Calculated mean nearest-neighbour distance, surface energy and band gap, films that contain lanthanum

The table lists mean nearest-neighbour distance, surface energy and band gap for 7 films that contain lanthanum. I calculated all values with LDA in Quantum ESPRESSO 7.5.

| crystal | crystal structure | film | mean nearest-neighbour distance (Å) | surface energy (J/m²) | band gap (eV) |
|---|---|---|---|---|---|
| LaYSc2O6(010) | Cm | 5.1 Å | 2.02 | 1.51 | 2.7 |
| LaYO3(010) | P2_1/m | 7.5 Å | 2.20 | 1.36 | 2.9 |
| LaAlGe(110) | I4_1md | 7.6 Å | 2.66 | 1.20 | 0.0 |
| LaSi(001) | Pnma | 5.9 Å | 2.68 | 1.18 | 0.0 |
| LaTaO4(001) | P2_1/c | 11.4 Å | 1.98 | 1.15 | 3.8 |
| LaSe(110) | rock salt | 12.7 Å | 2.94 | 1.09 | 0.0 |
| RbLaF4(11-20) | R-3m | 4.2 Å | 2.33 | 0.45 | 6.1 |

A larger mean nearest-neighbour distance tends to go with a smaller band gap, though not in every case. RbLaF4(11-20) and LaYSc2O6(010) go against this. RbLaF4(11-20) has the larger mean nearest-neighbour distance (2.33 Å against 2.02 Å), yet its band gap is larger: 6.1 eV against 2.7 eV.